This table lists 9 crystals that contain palladium. For each one it gives the transverse speed of sound and maximum zone-centre phonon frequency without LO shift. All values were calculated with PET-OMat-S in UPET.

| crystal | structure | transverse speed of sound (km/s) | max. phonon at Γ, no LO shift (cm⁻¹) |
|---|---|---|---|
| Fe5Co2PdPt2 | P4/mmm | 2.6 | 264.0 |
| CuAgPd2 | C2/m | 2.1 | 212.2 |
| InNiPdSb | Pmn2_1 | 1.8 | 202.7 |
| NiPdGe4 | R-3m | 1.9 | 201.1 |
| Mn2NiPd | P4/mmm | 2.4 | 231.8 |
| Ni2PdPtSi2Ge2 | Pm | 2.5 | 359.8 |
| Ni3Pd | I4/mmm | 2.8 | 264.1 |
| MnCoCu5Pd | Pmm2 | 2.4 | 254.3 |
| AlPd7 | Fm-3m | 2.0 | 231.3 |

Put the transverse speed of sound next to the maximum zone-centre phonon frequency without LO shift. Mostly, when one goes up, so does the other. But look at Fe5Co2PdPt2 and Ni2PdPtSi2Ge2. Fe5Co2PdPt2 has the higher transverse speed of sound, 2.6 km/s against 2.5 km/s. Yet its maximum zone-centre phonon frequency without LO shift is lower: 264.0 cm⁻¹ against 359.8 cm⁻¹. Which crystal has the highest maximum zone-centre phonon frequency without LO shift? That's Ni2PdPtSi2Ge2, at 359.8 cm⁻¹. The lowest belongs to NiPdGe4, at 201.1 cm⁻¹.